Results for crystals of space group R32: minimum optical phonon frequency, maximum zone-centre phonon frequency without LO shift and mean nearest-neighbour distance

Below are calculated values of the minimum optical phonon frequency, maximum zone-centre phonon frequency without LO shift and mean nearest-neighbour distance for 7 crystals of space group R32. The method is SevenNet-0, and the program is SevenNet.

```
crystal      min. optical phonon at Γ (cm⁻¹)  max. phonon at Γ, no LO shift (cm⁻¹)  mean nearest-neighbour distance (Å)
LaScAl2O6                            -207.67                                   750                                1.976
Sr2Au3Sb3O8                          -205.99                                   424                                2.216
ZrTi2PbO6                            -205.45                                   584                                2.062
CaZrAl2O6                            -201.13                                   773                                1.952
NaLiNb2S6                            -161.91                                   390                                2.483
CeSc2PbO6                            -126.50                                   653                                2.142
AlAg3O3                               -98.09                                   819                                1.930
```

The table shows an inverse link. A larger mean nearest-neighbour distance mostly comes with a lower maximum zone-centre phonon frequency without LO shift. The tendency fails for CeSc2PbO6 and ZrTi2PbO6. Of the two, CeSc2PbO6 has the larger mean nearest-neighbour distance, with 2.142 Å against 2.062 Å. But the maximum zone-centre phonon frequency without LO shift of CeSc2PbO6 is higher: 653 cm⁻¹ against 584 cm⁻¹. The mean nearest-neighbour distance of NaLiNb2S6 is 2.483 Å, the largest in the table. The mean nearest-neighbour distance of AlAg3O3 is 1.930 Å, the smallest.

In this table, an imaginary frequency is listed as a negative number. Such a frequency shows that the structure is not stable in this form. Some of these crystals exist only on paper. Calculations like these do not show whether they can be made.